# Overview of the gap between filled and empty levels and maximum atomic spin moment of point defects in crystals that contain oxygen

I computed the gap between filled and empty levels and maximum atomic spin moment of 6 point defects in crystals that contain oxygen at the PBE level with PySCF, and the table below summarizes the values. The structures used here are those obtained from an earlier relaxation with PBEsol.

```
crystal     crystal structure                                        defect  gap between filled and empty levels (eV)  max. spin moment of an atom (μB)
SrTiO3       cubic perovskite                                         25% V                                       0.0                               0.8
Ta3VO10                    Pm                                         10% N                                       0.0                               1.0
LiBO2                   I-42d                                        25% Zn                                       0.0                               0.2
HfTi3O8                  Cmmm                                       12.5% N                                       0.3                               0.8
SiGeO4                   Cmmm  25% N, +1% biaxial strain in the (001) plane                                       0.5                               0.9
LaSc3B4O12                R32                                        25% Ge                                       0.8                               0.5
```

Within this set, the maximum atomic spin moment and the gap between filled and empty levels vary without any evident connection.